### Computed net spin moment per atom outside the frozen 4f shells and volume per atom for crystals that contain praseodymium

For 9 crystals that contain praseodymium, I ran PBE calculations in VASP and collected the net spin moment per atom outside the frozen 4f shells and volume per atom in the table below. The mean atomic mass is given by the composition, so it does not come out of the calculations.

| crystal | net moment per atom, without frozen 4f (μB) | mean atomic mass (u) | volume per atom (Å³) |
|---|---|---|---|
| PrMn5Sn (Pnma) | 0.513 | 76 | 16.5 |
| Pr2Fe2Pt6P (Amm2) | 0.506 | 145 | 18.1 |
| Pr11Mn4Hg9 (Cmmm) | 0.446 | 149 | 26.7 |
| Pr3MnBi5 (P6_3/mcm) | 0.383 | 169 | 29.8 |
| PrMg2In2Fe (P-62m) | 0.344 | 79 | 22.6 |
| PrNi10Ge2 (P4/nmm) | 0.000 | 67 | 12.8 |
| PrZn2Co2 (Cmcm) | 0.000 | 78 | 17.2 |
| PrNiP (P6_3/mmc) | 0.000 | 77 | 18.7 |
| Pr2Ga8Fe (P4/mmm) | 0.000 | 81 | 19.7 |

There is a tendency for the volume per atom to be larger where the mean atomic mass is higher. Pr2Fe2Pt6P has a higher mean atomic mass than PrMg2In2Fe (145 u vs. 79 u), yet the volume per atom of Pr2Fe2Pt6P is smaller: 18.1 Å³ vs. 22.6 Å³. PrNi10Ge2 sits at the low end with a volume per atom of 12.8 Å³, and Pr3MnBi5 at the high end with 29.8 Å³.